Crystals that contain yttrium: band gap and effective electron mass

For 9 crystals that contain yttrium, the band gap and effective electron mass were calculated with PBE in Quantum ESPRESSO, and the results are collected below. The calculations use crystal structures that had already been relaxed with another method, PBEsol. Unlike the other columns, the mean atomic mass is not calculated but taken from the chemical formula.

| crystal | structure | band gap (eV) | electron mass (mₑ) | mean atomic mass (u) |
|---|---|---|---|---|
| NaYF4 | R-3m | 6.9 | 0.6 | 31 |
| YPO4 | I4_1/amd | 6.1 | 1.5 | 31 |
| YAlO3 | R-3c | 5.1 | 1.1 | 33 |
| YScP2O8 | I-4m2 | 4.4 | 3.2 | 27 |
| YNbO4 | P4/nbm | 3.7 | 3.6 | 41 |
| YNbO4 | Cmmm | 2.4 | 0.9 | 41 |
| YGaN2 | R-3m | 1.5 | 0.4 | 47 |
| Y2Se2S | P-6m2 | 0.9 | 0.8 | 74 |
| Y5InN6 | C2/m | 0.6 | 0.3 | 54 |

Crystals with a higher mean atomic mass tend to have a smaller band gap. NaYF4 and YScP2O8 provide a counterexample. The mean atomic mass of NaYF4 is higher (31 u against 27 u), but the band gap of NaYF4 is larger (6.9 eV against 4.4 eV). The largest band gap belongs to NaYF4 (6.9 eV) and the smallest to Y5InN6 (0.6 eV).